Using PBE+D3(BJ) in CP2K, we computed the mean nearest-neighbour distance and band gap of 14 crystals that contain hydrogen. The table summarizes what came out. Do not count the mean atomic mass among the computed results. It is fixed by the formula.

| crystal | mean atomic mass (u) | mean nearest-neighbour distance (Å) | band gap (eV) |
|---|---|---|---|
| NaAlH4 (I4_1/a) | 9.00 | 1.75 | 4.912 |
| KHF2 (I4/mcm) | 19.53 | 1.56 | 7.045 |
| ZnH2O2 (P-3m1) | 19.88 | 1.21 | 2.500 |
| SrCaH4 (Pmn2_1) | 21.96 | 2.34 | 3.026 |
| Li2HIO (Pnma) | 31.56 | 1.69 | 4.435 |
| SrHF (half-Heusler) | 35.88 | 2.52 | 4.579 |
| Mg5Ge3H (I4/mcm) | 37.82 | 2.34 | 0.000 |
| CsSbH2O4 (P2_1) | 40.09 | 1.52 | 2.669 |
| CaPbH4 (Pmn2_1) | 41.88 | 2.31 | 0.000 |
| Ca5Ge3H (I4/mcm) | 46.59 | 2.56 | 0.000 |
| NaMgHI2 (P2/m) | 60.42 | 2.64 | 2.007 |
| Sr5Ge3H (I4/mcm) | 73.00 | 2.71 | 0.000 |
| BaHI (P4/nmm) | 88.41 | 2.99 | 3.186 |
| Ba5Ge3H (I4/mcm) | 100.62 | 2.84 | 0.000 |

For the 4 crystals that contain germanium, the mean band gap comes to 0.000 eV. For all others it comes to 3.436 eV. In most rows, a larger band gap is paired with a lower mean atomic mass. Treat this as a tendency, not a rule. BaHI and Mg5Ge3H go against this tendency. The band gap of BaHI (3.186 eV) is larger than that of Mg5Ge3H (0.000 eV), yet its mean atomic mass (88.41 u) is higher than the mean atomic mass of Mg5Ge3H (37.82 u).